For 13 crystals of space group Pm, we calculated formation energy, mean nearest-neighbour distance and density with r2SCAN+D3(BJ) as implemented in VASP, and the results are collected below.

```json
[
  {"crystal": "In2BiSbTe6", "formation energy (eV/atom)": -0.2898, "mean nearest-neighbour distance (Å)": 2.969, "density (g/cm³)": 6.7},
  {"crystal": "NbW3Te6Se2", "formation energy (eV/atom)": -0.2914, "mean nearest-neighbour distance (Å)": 2.679, "density (g/cm³)": 8.7},
  {"crystal": "W2Te3Se", "formation energy (eV/atom)": -0.2066, "mean nearest-neighbour distance (Å)": 2.673, "density (g/cm³)": 9.2},
  {"crystal": "Zr2TeSeS2", "formation energy (eV/atom)": -1.5761, "mean nearest-neighbour distance (Å)": 2.634, "density (g/cm³)": 4.9},
  {"crystal": "Ti2Nb2Te3Se5", "formation energy (eV/atom)": -0.9053, "mean nearest-neighbour distance (Å)": 2.625, "density (g/cm³)": 6.1},
  {"crystal": "Nb4Te5S3", "formation energy (eV/atom)": -0.7658, "mean nearest-neighbour distance (Å)": 2.601, "density (g/cm³)": 6.2},
  {"crystal": "Hf2Sn2Se5S3", "formation energy (eV/atom)": -1.0252, "mean nearest-neighbour distance (Å)": 2.593, "density (g/cm³)": 6.0},
  {"crystal": "WTeSe", "formation energy (eV/atom)": -0.3352, "mean nearest-neighbour distance (Å)": 2.592, "density (g/cm³)": 9.3},
  {"crystal": "YTaSe6", "formation energy (eV/atom)": -1.0010, "mean nearest-neighbour distance (Å)": 2.577, "density (g/cm³)": 6.6},
  {"crystal": "Nb2W2Se7S", "formation energy (eV/atom)": -0.8193, "mean nearest-neighbour distance (Å)": 2.528, "density (g/cm³)": 7.5},
  {"crystal": "LuTaSe2S2", "formation energy (eV/atom)": -1.4588, "mean nearest-neighbour distance (Å)": 2.521, "density (g/cm³)": 6.8},
  {"crystal": "PtSnSe3S", "formation energy (eV/atom)": -0.4713, "mean nearest-neighbour distance (Å)": 2.496, "density (g/cm³)": 7.1},
  {"crystal": "VWMo2S8", "formation energy (eV/atom)": -0.8774, "mean nearest-neighbour distance (Å)": 2.382, "density (g/cm³)": 5.3}
]
```

For the density, the extremes are WTeSe (9.3 g/cm³) and Zr2TeSeS2 (4.9 g/cm³). There is a clear tendency in the table for a higher formation energy to come with a higher density. The tendency does not hold for VWMo2S8 and LuTaSe2S2. The formation energy is −0.8774 eV/atom for VWMo2S8 and −1.4588 eV/atom for LuTaSe2S2, while the density is 5.3 g/cm³ and 6.8 g/cm³ respectively, so the density of VWMo2S8 is lower. With formation energies of −0.2898 eV/atom and −0.2914 eV/atom, In2BiSbTe6 and NbW3Te6Se2 are almost alike in this respect, yet their densities differ clearly (6.7 g/cm³ and 8.7 g/cm³). The 5 crystals that contain tungsten have a mean density of 8.0 g/cm³, and the others one of 6.3 g/cm³.